We calculated the effective hole mass, volume per atom and formation energy of 19 crystals that contain zinc using LDA as implemented in Quantum ESPRESSO. The table below collects the values.

| crystal | hole mass (mₑ) | volume per atom (Å³) | formation energy (eV/atom) |
|---|---|---|---|
| ZnTe (zinc blende) | 0.18 | 27.0 | -0.380 |
| Na2Zn3Te4 (P-43m) | 0.23 | 28.3 | -0.396 |
| MgZnHgTe3 (P3m1) | 0.11 | 30.9 | -0.418 |
| NaLiZn3Te4 (F-43m) | 0.25 | 26.5 | -0.493 |
| NaLiZn3Te4 (P-43m) | 0.24 | 27.0 | -0.505 |
| CaZnHgTe3 (P3m1) | 0.27 | 33.4 | -0.553 |
| Zn2GeSe2S2 (P-42m) | 0.34 | 21.3 | -0.567 |
| Zn2GeSe2S2 (Fmm2) | 0.34 | 21.3 | -0.569 |
| Li2Zn3Te4 (P-43m) | 0.24 | 24.9 | -0.579 |
| Zn2HgS3 (P3m1) | 0.26 | 20.4 | -0.644 |
| ZnSe (wurtzite) | 0.25 | 21.6 | -0.654 |
| CdZnS2 (P-4m2) | 0.30 | 21.1 | -0.769 |
| Zn5Se2S3 (R3m) | 0.34 | 19.7 | -0.788 |
| Zn2CdS3 (P3m1) | 0.37 | 20.3 | -0.795 |
| MgZn2S3 (P3m1) | 0.41 | 19.6 | -1.087 |
| Cs2ZnS2 (Ibam) | 1.53 | 29.2 | -1.205 |
| CaZnSeS (P3m1) | 0.45 | 24.9 | -1.231 |
| Zn4AsPH2O10 (P1) | 2.55 | 10.7 | -1.796 |
| Sc2TiZnO6 (R3) | 1.55 | 10.6 | -3.329 |

Broadly, the crystals with the higher formation energies were those with the smaller effective hole masses. A counterexample came from Zn2GeSe2S2 (P-42m) and ZnSe: with -0.567 eV/atom the formation energy of Zn2GeSe2S2 (P-42m) was higher than the -0.654 eV/atom of ZnSe, but its effective hole mass of 0.34 mₑ was larger than 0.25 mₑ. The effective hole mass ranged from 0.11 mₑ for MgZnHgTe3 to 2.55 mₑ for Zn4AsPH2O10. The volumes from LDA are usually a little smaller than measured, so the densities here were likely slightly too high.